Here are formation energy, lattice parameter a and band gap of 13 crystals of space group Pmmm that contain fluorine. Every number comes from a PBE calculation in VASP.

| crystal | formation energy (eV/atom) | a (Å) | band gap (eV) |
|---|---|---|---|
| CsPbIF2 | −2.0520 | 4.3575 | 2.94 |
| Zr2Pb2N3F3 | −1.5043 | 4.1357 | 0.00 |
| CsCdIF2 | −1.9083 | 4.1036 | 2.18 |
| Ba3HfF10 | −3.7692 | 3.9687 | 5.20 |
| ZrTeO4F2 | −1.9952 | 3.9312 | 0.00 |
| ZrWO4F2 | −2.6447 | 3.9114 | 0.00 |
| ZrMoO4F2 | −2.5667 | 3.9081 | 0.00 |
| ZrPb3F10 | −2.7757 | 3.8421 | 3.22 |
| MoSnO4F2 | −1.8416 | 3.8418 | 0.00 |
| TiPb3F10 | −2.5832 | 3.8290 | 1.98 |
| HfPb3F10 | −2.7974 | 3.8222 | 3.22 |
| Sr3HfF10 | −3.7882 | 3.8189 | 5.16 |
| HfSn3F10 | −2.6716 | 3.7744 | 2.22 |

There is an inverse tendency between formation energy and band gap. Where the formation energy is higher, the band gap is mostly smaller. Compare CsCdIF2 with ZrWO4F2: formation energy −1.9083 eV/atom against −2.6447 eV/atom, so CsCdIF2 has the higher formation energy. Its band gap, 2.18 eV, is still larger than the 0.00 eV of ZrWO4F2. The 4 crystals that contain oxygen have a mean band gap of 0.00 eV, the rest a mean of 2.90 eV.